Band gaps, crystals that contain aluminium

For 11 crystals that contain aluminium, band gaps as calculated with G0W0@PBE using VASP 6.6.1. Structures were relaxed beforehand with PBEsol. Mean atomic mass: from the formula, not from the calculations.

| crystal | structure | band gap (eV) | mean atomic mass (u) |
|---|---|---|---|
| AlIn4SbAs2P2 | C2 | 0.92 | 82.0 |
| AlGaSbP | Cm | 1.16 | 62.4 |
| Ga3AlAs4 | P3m1 | 1.34 | 67.0 |
| Al4Sb3As | P-43m | 1.40 | 68.5 |
| Al3InSbAs3 | Cm | 1.51 | 67.8 |
| YAl3N4 | Pm-3m | 2.60 | 28.2 |
| TaAlPb2O6 | P4/mmm | 2.81 | 71.8 |
| Al2Se3 | Cc | 3.17 | 58.2 |
| ScAlBi2O6 | R3m | 3.38 | 58.6 |
| LaScAl2O6 | P-3m1 | 5.25 | 33.4 |
| Al2O3 | C2/c | 7.40 | 20.4 |

Band gap ranges from 0.92 eV for AlIn4SbAs2P2 to 7.40 eV for Al2O3. On the whole, the higher the mean atomic mass, the smaller the band gap. TaAlPb2O6 and AlGaSbP go against this. TaAlPb2O6 has the higher mean atomic mass (71.8 u against 62.4 u) but a larger band gap (2.81 eV against 1.16 eV). Averaged over the 4 crystals that contain oxygen, band gap is 4.71 eV. The remaining crystals average 1.73 eV.